## Calculated shear modulus and volume per atom for crystals of four elements

The table lists shear modulus and volume per atom for 8 crystals of four elements. All values were calculated at the PET-OMat-S+D3(BJ) level with UPET 0.3.1.

```
crystal       structure  shear modulus (GPa)  volume per atom (Å³)
Sc2AlInN4        P4/mmm               136.15                11.019
BaCaZr2O6        P4/mmm                80.06                14.411
Zn10Te3SeS6          P1                29.02                22.116
AsPTeSe2             Cm                21.80                23.518
Al5Ga3Sb2As6         Cm                36.69                24.262
ZnCd3SeS3           R3m                19.09                24.459
BiSbSe2S           P2/m                18.68                26.458
Sr2P2CCl2          C2/m                 7.68                26.488
```

On the whole, the shear modulus is lower in crystals whose volume per atom is larger. Compare Al5Ga3Sb2As6 (volume per atom 24.262 Å³, shear modulus 36.69 GPa) with Zn10Te3SeS6 (volume per atom 22.116 Å³, shear modulus 29.02 GPa). Here the crystal with the larger volume per atom has the higher shear modulus. Among the entries, 4 contain selenium. Their volume per atom averages 24.138 Å³, while the other crystals average 19.045 Å³.